For 17 crystals that contain titanium we calculated Grüneisen parameter, Young's modulus, linear thermal expansion coefficient at 300 K and Debye temperature with PBEsol, using VASP 6.6.1, and collected the results in the table.

```json
[
  {"crystal": "TiAlN2 (I-42d)", "Grüneisen parameter at 300 K": 0.8, "Young's modulus (GPa)": 206, "linear thermal expansion at 300 K (×10⁻⁶/K)": 3.7, "elastic Debye temperature (K)": 673},
  {"crystal": "TiSO (P2_13)", "Grüneisen parameter at 300 K": 1.1, "Young's modulus (GPa)": 163, "linear thermal expansion at 300 K (×10⁻⁶/K)": 6.4, "elastic Debye temperature (K)": 550},
  {"crystal": "Zr3TiH8 (I4/mmm)", "Grüneisen parameter at 300 K": 1.2, "Young's modulus (GPa)": 83, "linear thermal expansion at 300 K (×10⁻⁶/K)": 5.6, "elastic Debye temperature (K)": 388},
  {"crystal": "MgTiO3 (R-3)", "Grüneisen parameter at 300 K": 1.4, "Young's modulus (GPa)": 230, "linear thermal expansion at 300 K (×10⁻⁶/K)": 8.1, "elastic Debye temperature (K)": 734},
  {"crystal": "TiNiSn (half-Heusler)", "Grüneisen parameter at 300 K": 1.6, "Young's modulus (GPa)": 188, "linear thermal expansion at 300 K (×10⁻⁶/K)": 8.5, "elastic Debye temperature (K)": 409},
  {"crystal": "ZrTiNi2Sn2 (P-4m2)", "Grüneisen parameter at 300 K": 1.6, "Young's modulus (GPa)": 192, "linear thermal expansion at 300 K (×10⁻⁶/K)": 8.4, "elastic Debye temperature (K)": 398},
  {"crystal": "Hf2TiC3 (Immm)", "Grüneisen parameter at 300 K": 1.6, "Young's modulus (GPa)": 447, "linear thermal expansion at 300 K (×10⁻⁶/K)": 5.7, "elastic Debye temperature (K)": 609},
  {"crystal": "TiAlCu (I4mm)", "Grüneisen parameter at 300 K": 1.7, "Young's modulus (GPa)": 174, "linear thermal expansion at 300 K (×10⁻⁶/K)": 11.4, "elastic Debye temperature (K)": 486},
  {"crystal": "Hf3TiC4 (Pm-3m)", "Grüneisen parameter at 300 K": 1.7, "Young's modulus (GPa)": 450, "linear thermal expansion at 300 K (×10⁻⁶/K)": 5.8, "elastic Debye temperature (K)": 591},
  {"crystal": "Ti3RuOs2 (P-3m1)", "Grüneisen parameter at 300 K": 1.7, "Young's modulus (GPa)": 340, "linear thermal expansion at 300 K (×10⁻⁶/K)": 5.8, "elastic Debye temperature (K)": 452},
  {"crystal": "TiMo (Cmmm)", "Grüneisen parameter at 300 K": 1.7, "Young's modulus (GPa)": 127, "linear thermal expansion at 300 K (×10⁻⁶/K)": 7.8, "elastic Debye temperature (K)": 329},
  {"crystal": "TiTaMo2 (Heusler)", "Grüneisen parameter at 300 K": 1.7, "Young's modulus (GPa)": 136, "linear thermal expansion at 300 K (×10⁻⁶/K)": 6.8, "elastic Debye temperature (K)": 282},
  {"crystal": "TiPdSi (Pnma)", "Grüneisen parameter at 300 K": 1.7, "Young's modulus (GPa)": 243, "linear thermal expansion at 300 K (×10⁻⁶/K)": 8.1, "elastic Debye temperature (K)": 503},
  {"crystal": "TiAlIrRu (F-43m)", "Grüneisen parameter at 300 K": 1.8, "Young's modulus (GPa)": 359, "linear thermal expansion at 300 K (×10⁻⁶/K)": 6.4, "elastic Debye temperature (K)": 495},
  {"crystal": "TiNiRuSi2 (I-4m2)", "Grüneisen parameter at 300 K": 1.8, "Young's modulus (GPa)": 200, "linear thermal expansion at 300 K (×10⁻⁶/K)": 8.4, "elastic Debye temperature (K)": 479},
  {"crystal": "LuTiRu2 (Heusler)", "Grüneisen parameter at 300 K": 1.8, "Young's modulus (GPa)": 201, "linear thermal expansion at 300 K (×10⁻⁶/K)": 8.4, "elastic Debye temperature (K)": 348},
  {"crystal": "ScTiN2 (P4/mmm)", "Grüneisen parameter at 300 K": 1.9, "Young's modulus (GPa)": 459, "linear thermal expansion at 300 K (×10⁻⁶/K)": 7.5, "elastic Debye temperature (K)": 945}
]
```

In most pairs, the crystal with the higher Debye temperature also has the higher Young's modulus. Compare TiSO with Ti3RuOs2. With 550 K, TiSO has a higher Debye temperature than Ti3RuOs2 (452 K), and still its Young's modulus of 163 GPa is lower than that of Ti3RuOs2, which is 340 GPa.